### Calculated substitution energy and distance to the site's neighbours of boron-doped crystals

Calculations with SevenNet-l3i5 in SevenNet were made for 8 boron-doped crystals, and the substitution energy and distance to the site's neighbours obtained from them are listed below.

```
crystal	crystal structure	defect	substitution energy (eV)	mean distance to neighbours (Å)
SiO2	C2/c	B-doped, cell of 24 atoms	4.055	1.470
Si3N4	P31c	B-doped, cell of 28 atoms	2.528	1.616
Si2GeN4	I-42d	B-doped, cell of 28 atoms	2.182	1.607
Mg2GeSnO6	R3	B-doped, cell of 40 atoms	1.733	2.014
SiC	P3m1	B-doped, cell of 40 atoms	1.709	1.976
Zr4HfC2N3	Cm	B-doped, cell of 30 atoms	0.784	2.344
YTaC2	R-3m	B-doped, cell of 28 atoms	0.601	2.419
Ge3N4	P31c	B-doped, cell of 28 atoms	0.422	1.622
```

As a tendency, the distance to the site's neighbours decreased across the table as the substitution energy increased. One exception was B-doped Mg2GeSnO6: its substitution energy was higher than that of B-doped Ge3N4 (1.733 eV against 0.422 eV), yet its distance to the site's neighbours, 2.014 Å, was larger than the 1.622 Å of B-doped Ge3N4. The values of the distance to the site's neighbours spanned the range between B-doped SiO2, with 1.470 Å, and B-doped YTaC2, with 2.419 Å. The mean distance to the site's neighbours was 2.246 Å for the 3 crystals that contain carbon and 1.666 Å for the others. The defects were neutral, and their energies referred to atoms exchanged with the pure elements.